### Density, volume per atom and formation energy across a set of crystals that contain copper

In UPET 0.3.1, with PET-OMat-S, the density, volume per atom and formation energy were calculated for 11 crystals that contain copper, and the table reports the results. From the formula alone follows the mean atomic mass, which is therefore not a calculated quantity.

```
crystal,structure,density (g/cm³),mean atomic mass (u),volume per atom (Å³),formation energy (eV/atom)
Nb2Co2CuAg,Pmna,9.10,79,14.45,0.195
Co2NiCu,Pmm2,9.01,60,11.07,0.096
CuAgPt2,Heusler,15.26,140,15.28,0.090
NiCu6,C2/m,9.00,63,11.60,0.001
CoCuPt2,R-3m,15.47,128,13.76,-0.102
AlCu,P4/nmm,5.51,45,13.64,-0.151
Ga2InCuTe4,I-42m,5.19,104,33.14,-0.171
ZnCuSe2,R3m,5.38,72,22.12,-0.389
In2CuAgSe4,Ama2,5.46,90,27.25,-0.393
MgCu2SiSe4,I-42m,4.58,62,22.47,-0.531
Zr10CuAuSn6,P-31m,8.03,105,21.65,-0.585
```

The largest volume per atom in the table belongs to Ga2InCuTe4 (33.14 Å³), the smallest to Co2NiCu (11.07 Å³). Taken over the whole table, a smaller volume per atom is mostly found together with a higher density. With a density of 15.26 g/cm³, CuAgPt2 exceeds NiCu6 (9.00 g/cm³) in this respect, yet the volume per atom of CuAgPt2, 15.28 Å³, is larger than that of NiCu6, 11.60 Å³. The higher density of CuAgPt2 comes from its mean atomic mass of 140 u, compared with 63 u for NiCu6. This outweighs its larger volume per atom. Nearly equal in density, at 5.51 g/cm³ and 5.46 g/cm³, AlCu and In2CuAgSe4 still differ clearly in volume per atom, at 13.64 Å³ and 27.25 Å³.